Work function and density of states near the Fermi level for a set of films with (100) faces

We report the work function and density of states near the Fermi level of 11 films with (100) faces, calculated at the PBE level with Quantum ESPRESSO 7.5.

```
crystal          crystal structure                     film  work function (eV)  DOS within 0.2 eV of the Fermi level (states/eV per atom)
TaNbTeC(100)                  Imm2                    4.8 Å                4.08                                                       0.85
Fe5Ni(100)                    Cmmm                    4.0 Å                4.66                                                       0.90
WO2(100)                    rutile                    5.0 Å                6.21                                                       0.55
CoPtW2P2(100)               Pmn2_1                    5.9 Å                4.95                                                       0.85
Ti3Al10Ga2(100)                  –  11 Å, Ga at the surface                4.43                                                       0.56
NiPdGe(100)                 P4/nmm                    3.6 Å                4.72                                                       0.53
TaSiAs(100)                 P4/nmm                    8.8 Å                4.57                                                       0.50
AlNi2Sb(100)                Pmn2_1                    3.9 Å                4.44                                                       0.86
CoNi3Si3Sn(100)                  –   8 Å, Sn at the surface                4.59                                                       0.39
Ca2MgPdPt(100)                Imm2                    8.7 Å                3.24                                                       0.49
Ga2GeSn(100)                     –  11 Å, Ge at the surface                4.19                                                       0.49
```

Here the density of states near the Fermi level and the work function appear largely unrelated. The density of states near the Fermi level is highest for Fe5Ni(100) (0.90 states/eV per atom) and lowest for CoNi3Si3Sn(100) (0.39 states/eV per atom).